## Calculated band gap and effective electron mass for crystals of three elements

Below are the band gap and effective electron mass for 13 crystals of three elements, calculated with LAK as implemented in VASP. The crystal structures were relaxed beforehand with PBE.

| crystal | band gap (eV) | electron mass (mₑ) |
|---|---|---|
| Na4RuO4 (I4/m) | 0.55 | 5.601 |
| CrWO6 (Cmm2) | 1.08 | 1.162 |
| Rb2Pd3Te4 (Fddd) | 0.69 | 0.571 |
| Ag3BiSe3 (R3c) | 1.10 | 0.482 |
| Sc2InN3 (Immm) | 1.80 | 0.465 |
| SiSn3O8 (C2) | 2.78 | 0.452 |
| Na3BrCl2 (P-6m2) | 4.60 | 0.414 |
| Na3BiO4 (P2/c) | 1.43 | 0.392 |
| Al5Sb3As2 (I-4m2) | 1.63 | 0.376 |
| Mg3Zn2O5 (R-3m) | 3.13 | 0.355 |
| Mg2SnO4 (Imma) | 3.35 | 0.322 |
| ScIn3O6 (R3) | 2.84 | 0.293 |
| ScInN2 (C2) | 2.02 | 0.204 |

Crystals with a larger effective electron mass tend to have a smaller band gap, though the trend is not strict. One pair that goes against the trend is Na3BrCl2 and ScInN2. The effective electron mass is 0.414 mₑ for Na3BrCl2 and 0.204 mₑ for ScInN2, while the band gap is 4.60 eV and 2.02 eV, so the band gap of Na3BrCl2 is larger despite its larger effective electron mass. Splitting the table, the 3 crystals that contain sodium come to a mean effective electron mass of 2.136 mₑ, and the others to 0.468 mₑ. Na4RuO4 has the largest effective electron mass in the table at 5.601 mₑ, while ScInN2 has the smallest at 0.204 mₑ.